Log entry: formation energy, minimum direct gap and volume per atom of crystals of three elements

Here are formation energy, minimum direct gap and volume per atom for 15 crystals of three elements. All values come from TM calculations run in VASP 6.6.1.

```
crystal,structure,formation energy (eV/atom),minimum direct gap (eV),volume per atom (Å³)
MgWO4,P2/c,-2.4767,3.38,10.959
ScAl5N6,P3m1,-1.4217,2.92,11.030
GeSnO3,cubic perovskite,-1.1501,2.42,13.050
ScAl2N3,Immm,-1.4550,2.32,9.411
ScGa2N3,Immm,-0.7526,1.73,10.228
Al2Se2S,Cm,-0.8954,1.39,23.187
ScIn2N3,Immm,-0.5770,1.35,12.297
Ga2AsP,R3m,-0.3309,1.32,21.200
LiInSe2,R-3m,-0.8750,1.30,20.962
LaSiO,R-3m,-2.1926,0.79,19.868
SrSiAs2,I-42d,-0.6600,0.77,24.618
NbCuN2,R-3m,-0.4157,0.61,12.297
InAgS2,I-42d,-0.4000,0.54,24.269
Pb4TeSe3,Cmmm,-0.5059,0.26,30.088
ScIn5N6,P3m1,-0.2644,0.26,15.431
```

The volume per atom runs from 9.411 Å³ for ScAl2N3 up to 30.088 Å³ for Pb4TeSe3. There is a general tendency for a larger volume per atom to come with a smaller minimum direct gap. Al2Se2S and NbCuN2 don't fit this. The volume per atom of Al2Se2S is larger (23.187 Å³ vs. 12.297 Å³), but its minimum direct gap of 1.39 eV is larger than the 0.61 eV of NbCuN2. Swapping one element for the next one down its group raises the volume per atom each time: ScAl2N3 9.411 Å³, ScGa2N3 10.228 Å³, ScIn2N3 12.297 Å³.